# Crystals of space group R-3m, calculated volume per atom and density

The table lists volume per atom and density for 10 crystals of space group R-3m, calculated with PBEsol in VASP. The mean atomic mass requires no calculation, only the formula.

| crystal | mean atomic mass (u) | volume per atom (Å³) | density (g/cm³) |
|---|---|---|---|
| PtSb | 158.42 | 20.44 | 12.9 |
| Sn3Pb5Se8 | 126.49 | 27.64 | 7.6 |
| Nb | 92.91 | 18.03 | 8.6 |
| AgCl | 71.66 | 18.48 | 6.4 |
| Ca | 40.08 | 54.02 | 1.2 |
| CuO | 39.77 | 9.10 | 7.3 |
| Cu2SiO3 | 33.86 | 9.38 | 6.0 |
| Mg2PCl | 28.76 | 19.89 | 2.4 |
| TiO2 | 26.62 | 14.13 | 3.1 |
| ScAlH6 | 9.75 | 7.21 | 2.2 |

- Crystals with a higher density mostly have a higher mean atomic mass.
- TiO2 is an exception: its density is higher than that of Ca (3.1 g/cm³ against 1.2 g/cm³), yet its mean atomic mass is lower (26.62 u against 40.08 u).
- Although its atoms are heavier, Ca is the less dense of the two. Its volume per atom, 54.02 Å³ against 14.13 Å³ for TiO2, accounts for this.
- The density ranges from 1.2 g/cm³ for Ca to 12.9 g/cm³ for PtSb.